The table holds calculated distance to the site's neighbours, change in volume per atom and substitution energy for 9 point defects in crystals that contain phosphorus. The method was PET-OMat-S, and the program was UPET 0.3.1.

| crystal | crystal structure | defect | mean distance to neighbours (Å) | change in volume (%) | substitution energy (eV) |
|---|---|---|---|---|---|
| BPS4 | I-4 | Hg-doped, cell of 30 atoms | 2.516 | 7.727 | 1.9 |
| Li5TiP3 | C2/c | Bi-doped, cell of 36 atoms | 2.738 | 4.349 | 3.2 |
| Mg2PCl | R3m | Se-doped, +1.2% biaxial strain in the (0001) plane, cell of 28 atoms | 2.618 | 2.631 | 0.7 |
| Al5As4P | R3m | In-doped, cell of 30 atoms | 2.626 | 1.475 | 0.6 |
| Ga2InAs2P | P3m1 | Cd-doped, cell of 24 atoms | 2.595 | 1.386 | 0.6 |
| SrCuP | P6_3/mmc | Si-doped, cell of 24 atoms | 2.383 | 1.298 | 1.6 |
| CdGeP2 | I-42d | Si-doped, cell of 32 atoms | 2.468 | 0.512 | 1.1 |
| Al3In3SbAs3P2 | P31m | Zn-doped, cell of 36 atoms | 2.526 | -0.115 | 0.6 |
| Al5In2As4P3 | R3m | S-doped, cell of 42 atoms | 2.566 | -0.171 | -0.2 |

Hg-doped BPS4 has the largest change in volume per atom in the table, 7.727 %. The smallest change in volume per atom belongs to S-doped Al5In2As4P3, with -0.171 %. Crystals with a larger change in volume per atom mostly have a higher substitution energy as well. Compare In-doped Al5As4P and Si-doped CdGeP2. The change in volume per atom is larger for In-doped Al5As4P, 1.475 % against 0.512 %. Still, the substitution energy of In-doped Al5As4P is lower, 0.6 eV against 1.1 eV. Another exception is Se-doped Mg2PCl compared with Si-doped SrCuP. Its change in volume per atom is larger: 2.631 %, while Si-doped SrCuP has 1.298 %. Still, its substitution energy of 0.7 eV is lower than the 1.6 eV of Si-doped SrCuP. On average, the change in volume per atom is 0.644 % for the crystals that contain arsenic, of which there are 4. It is 3.303 % for the rest. Each defect is neutral. Its energy assumes that atoms are exchanged with the pure elements.